**Calculated volume per atom, bulk modulus and band gap for crystals that contain oxygen**

This table collects calculated volume per atom, bulk modulus and band gap for 9 crystals that contain oxygen, obtained with PBEsol+U in VASP.

```
crystal            structure  volume per atom (Å³)  bulk modulus (GPa)  band gap (eV)
MoPbO3      cubic perovskite                 12.58              195.12            0.0
BaSrZnTeO6             F-43m                 12.69              135.29            1.1
HfPbO3      cubic perovskite                 13.79              182.44            2.4
TiSiO4                 I-4m2                 10.26              210.37            2.6
Cd2SeO                 P-4m2                 21.11               69.36            0.0
TiGeO4                  Cmmm                 10.20              229.42            1.5
CrPbO3      cubic perovskite                 11.40              184.53            0.0
SiGeO4                  Cmmm                  8.71              269.05            2.8
MgO                rock salt                  9.32              161.13            4.7
```

As a tendency, the bulk modulus decreases as the volume per atom increases, so crystals with a larger volume per atom mostly show a lower bulk modulus. An exception is MoPbO3, whose volume per atom of 12.58 Å³ is larger than that of MgO (9.32 Å³), while its bulk modulus, 195.12 GPa, is higher than that of MgO, 161.13 GPa. Among these crystals, the bulk modulus is highest for SiGeO4 (269.05 GPa) and lowest for Cd2SeO (69.36 GPa).